## Fermi velocity and density of states near the Fermi level for a set of crystals of two elements

Listed are 9 crystals of two elements together with their Fermi velocity and density of states near the Fermi level. The numbers come from calculations with TPSS, run in Quantum ESPRESSO. Structures were relaxed with PBEsol first, and the properties were then calculated on those fixed structures with a different method. The mean atomic mass is not a calculated result. It follows directly from the chemical formula.

```
crystal    structure  mean atomic mass (u)  mean Fermi velocity (×10⁵ m/s)  DOS within 0.2 eV of the Fermi level (states/eV per atom)
KC       zinc blende                  25.6                            0.83                                                        3.5
MoP        rock salt                  63.5                            3.89                                                        1.2
TaRu       CsCl type                 141.0                            3.53                                                        1.5
MoP         P6_3/mmc                  63.5                            3.92                                                        1.0
CoSi     zinc blende                  43.5                            6.01                                                        0.5
HfN         wurtzite                  96.2                            3.74                                                        0.7
NbN        NiAs type                  53.5                            4.72                                                        0.2
MoP        NiAs type                  63.5                            5.94                                                        0.4
VNi2            Immm                  56.1                            3.55                                                        0.8
```

At 3.5 states/eV per atom, KC tops the table in density of states near the Fermi level, while NbN sits at the bottom with 0.2 states/eV per atom. The density of states near the Fermi level mostly runs against the Fermi velocity. Crystals whose Fermi velocity is higher generally show a lower density of states near the Fermi level. There are exceptions, MoP (rock salt) among them. Its Fermi velocity (3.89 ×10⁵ m/s) is higher than that of VNi2 (3.55 ×10⁵ m/s), while its density of states near the Fermi level (1.2 states/eV per atom) is higher than that of VNi2 (0.8 states/eV per atom).